Values of maximum gap near the Fermi level, change in volume per atom and distance to the site's neighbours are given for 16 point defects in crystals that contain aluminium. All were obtained from PBE calculations performed with GPAW.

| crystal | crystal structure | defect | max. gap near the Fermi level (eV) | change in volume (%) | mean distance to neighbours (Å) |
|---|---|---|---|---|---|
| Ga3AlAs4 | Amm2 | Be-doped, cell of 32 atoms | 0.53 | -1.88 | 2.30 |
| Al3AsP2 | Cm | S-doped, cell of 24 atoms | 1.36 | -1.55 | 2.45 |
| AlIn3O6 | R3 | 8.33% Ge | 1.49 | -0.78 | 2.00 |
| AlGaSbAs | P3m1 | 11.1% Si | 0.33 | -0.38 | 2.45 |
| AlAs | zinc blende | 12.5% Zn | 1.38 | -0.23 | 2.47 |
| AlP | zinc blende | Zn-doped, cell of 32 atoms | 1.58 | -0.11 | 2.39 |
| AlInAs2 | P-4m2 | 6.25% Si | 0.48 | -0.06 | 2.52 |
| AlGa2As3 | Cm | 12.5% Zn, −1.6% biaxial strain in the (10-10) plane | 0.54 | 0.00 | 2.45 |
| Al5SbAs4 | I-4 | Sn-doped, cell of 40 atoms | 1.25 | 0.24 | 2.65 |
| GaAlAs2 | Cm | Mg-doped, cell of 24 atoms | 0.66 | 1.24 | 2.57 |
| Al2InN3 | Cmc2_1 | 8.33% O | 1.30 | 1.31 | 2.03 |
| GaAl3As4 | P-4m2 | Sn-doped, cell of 32 atoms | 0.99 | 2.09 | 2.69 |
| GaAlP2 | Pmn2_1 | 25% Cd, +1.5% biaxial strain in the (001) plane | 1.35 | 2.17 | 2.54 |
| InAlN2 | Cm | 25% O | 0.27 | 2.25 | 2.11 |
| ScAlGa2N4 | P-42m | 25% C | 1.39 | 3.00 | 2.06 |
| Na2LiAlH6 | Fm-3m | Ag-doped, cell of 40 atoms | 1.13 | 3.29 | 1.97 |

For these crystals, the distance to the site's neighbours and the maximum gap near the Fermi level appear unrelated. Averaged over the 3 crystals that contain phosphorus, the maximum gap near the Fermi level is 1.43 eV. Over the other crystals it is 0.90 eV. Of the crystals listed, Zn-doped AlP has the largest maximum gap near the Fermi level (1.58 eV) and InAlN2 with 25% O the smallest (0.27 eV).